Computed formation energy, density and volume per atom of crystals that contain cadmium

Below you will find 10 crystals that contain cadmium with their formation energy, density and volume per atom, all of them computed with r2SCAN in the unnamed plane-wave code.

| crystal | formation energy (eV/atom) | density (g/cm³) | volume per atom (Å³) |
|---|---|---|---|
| Cd2TeSe (P3m1) | -0.644 | 5.598 | 31.99 |
| ZnCdTe2 (P3m1) | -0.540 | 5.642 | 31.86 |
| ZnCd3Te2Se2 (Fmm2) | -0.654 | 5.603 | 30.22 |
| MgCd5Se3S3 (P3m1) | -0.911 | 4.779 | 26.63 |
| Zn2Cd2HgS5 (R3m) | -0.739 | 5.153 | 23.09 |
| Zn4CdSe2S3 (R3m) | -0.887 | 4.755 | 21.93 |
| CsCdF3 (cubic perovskite) | -2.731 | 5.597 | 17.94 |
| SrCdO2 (P4/mmm) | -2.066 | 6.394 | 15.07 |
| CdNiO2 (P3m1) | -0.905 | 6.215 | 13.57 |
| Mg4Cd3O7 (C2/m) | -2.148 | 5.852 | 11.08 |

- Of all the crystals here, ZnCdTe2 has the highest formation energy (-0.540 eV/atom), while CsCdF3 has the lowest (-2.731 eV/atom).
- As a rule, a higher formation energy goes with a larger volume per atom in this table, with some exceptions.
- This does not hold for Zn4CdSe2S3 and MgCd5Se3S3. Although Zn4CdSe2S3 has a higher formation energy, -0.887 eV/atom against -0.911 eV/atom, its volume per atom of 21.93 Å³ is smaller than the 26.63 Å³ of MgCd5Se3S3.
- The formation energy is almost the same for MgCd5Se3S3 and CdNiO2, -0.911 eV/atom and -0.905 eV/atom, while the volume per atom differs clearly, 26.63 Å³ against 13.57 Å³.
- If you separate the 3 crystals that contain tellurium from the others, the mean formation energy comes to -0.613 eV/atom for them and -1.484 eV/atom for the rest.

Whether every one of these crystals can be made is not something these calculations can tell us, and a few exist only on paper.